Results for crystals that contain oxygen: band gaps

Calculated values of band gaps follow for 8 crystals that contain oxygen. Method: LDA. Program: Quantum ESPRESSO. The input structures had already been relaxed using PBEsol. Unlike the other columns, mean atomic mass is not a calculated value. It is set by the formula. Band gaps from LDA are usually smaller than measured ones.

```
crystal,structure,mean atomic mass (u),band gap (eV)
HfWO4,Pnc2,71.05,0.0
MoO2,P4_2/mnm,42.65,0.0
NbRuO4,Cmmm,43.00,0.0
Sr2PdO3,Immm,54.94,0.2
HfSn3O8,Cmmm,55.22,1.8
Sc2TaNbO8,Immm,40.98,2.2
LiNbO3,Pna2_1,29.57,3.1
KTcO4,I4_1/a,33.35,3.4
```

Sr2PdO3 (54.94 u) and HfSn3O8 (55.22 u) are close in mean atomic mass. Their band gap values, 0.2 eV and 1.8 eV, are well apart. Sorting by mean atomic mass roughly reverses the order by band gap. A higher mean atomic mass mostly means a smaller band gap. An exception: HfSn3O8 has a higher mean atomic mass than MoO2 (55.22 u, 42.65 u), but a larger band gap (1.8 eV, 0.0 eV).